Here we collect the Young's modulus, mean nearest-neighbour distance and transverse speed of sound of 13 crystals of two elements. The values come from calculations with PBEsol, run in the unnamed plane-wave code. The mean atomic mass comes from the chemical formula, not from the calculations.

| crystal | Young's modulus (GPa) | mean nearest-neighbour distance (Å) | transverse speed of sound (km/s) | mean atomic mass (u) |
|---|---|---|---|---|
| In2Te5 (I4/m) | 36.28 | 2.854 | 1.567 | 123.9 |
| YMg (P-6m2) | 40.00 | 3.306 | 2.104 | 56.6 |
| ZnP4 (P2_1/c) | 94.98 | 2.236 | 3.251 | 37.9 |
| IrBi3 (Im-3) | 110.80 | 2.712 | 1.891 | 204.8 |
| LaRh2 (cubic Laves) | 137.89 | 2.834 | 2.202 | 114.9 |
| Nb3S4 (P6_3/m) | 140.18 | 2.463 | 3.275 | 58.1 |
| Nb2Mo (P-3m1) | 155.99 | 2.764 | 2.459 | 93.9 |
| LaN (rock salt) | 174.53 | 2.626 | 3.126 | 76.5 |
| V7Pt (Im-3m) | 195.65 | 2.571 | 2.874 | 69.0 |
| Al5Mo (R32) | 219.49 | 2.710 | 4.643 | 38.5 |
| TaPt5 (C2/m) | 285.81 | 2.732 | 2.261 | 192.7 |
| FeSi2 (P4/mmm) | 324.91 | 2.336 | 5.103 | 37.3 |
| NiRu5 (P-6m2) | 444.90 | 2.580 | 3.812 | 94.0 |

There is a trend between the transverse speed of sound and the Young's modulus. Crystals with a higher transverse speed of sound mostly show a higher Young's modulus. An exception is Nb3S4. Its transverse speed of sound of 3.275 km/s is higher than the 2.261 km/s of TaPt5. Its Young's modulus of 140.18 GPa is lower than the 285.81 GPa of TaPt5. ZnP4 and Nb2Mo also break the trend. ZnP4 has the higher transverse speed of sound, 3.251 km/s compared with 2.459 km/s. But its Young's modulus, 94.98 GPa, is lower than the 155.99 GPa of Nb2Mo. Of all crystals here, NiRu5 has the highest Young's modulus, with 444.90 GPa. At the other end is In2Te5, with 36.28 GPa.